Using AM05 in SIESTA 5.4.2, we computed the band gap, volume per atom and density of 12 crystals with the rutile structure. The table summarizes what came out. The mean atomic mass follows from the formula, so it does not depend on the method used.

```
crystal  band gap (eV)  volume per atom (Å³)  density (g/cm³)  mean atomic mass (u)
VO2               0.00                 9.632             4.77                    28
FeF2              0.00                11.953             4.35                    31
FeCl2             0.00                19.948             3.52                    42
FeBr2             0.00                23.995             4.97                    72
GeO2              0.93                 9.700             5.97                    35
MnF2              1.37                13.180             3.90                    31
SnBr2             1.60                36.700             4.20                    93
TiO2              1.81                10.403             4.25                    27
MgH2              3.41                10.261             1.42                     9
ZrO2              3.46                12.777             5.34                    41
HfO2              3.83                12.397             9.40                    70
CaBr2             4.36                33.931             3.26                    67
```

The table shows a positive tendency between mean atomic mass and volume per atom. A higher mean atomic mass mostly comes with a larger volume per atom. A counterexample: VO2 (mean atomic mass 28 u, volume per atom 9.632 Å³) and MgH2 (mean atomic mass 9 u, volume per atom 10.261 Å³). The mean atomic mass of VO2 is higher, yet its volume per atom is smaller. The mean volume per atom is 31.542 Å³ among the 3 crystals that contain bromine and 12.250 Å³ among those that do not.

Expect band gaps from AM05 to be smaller than measured values in most cases.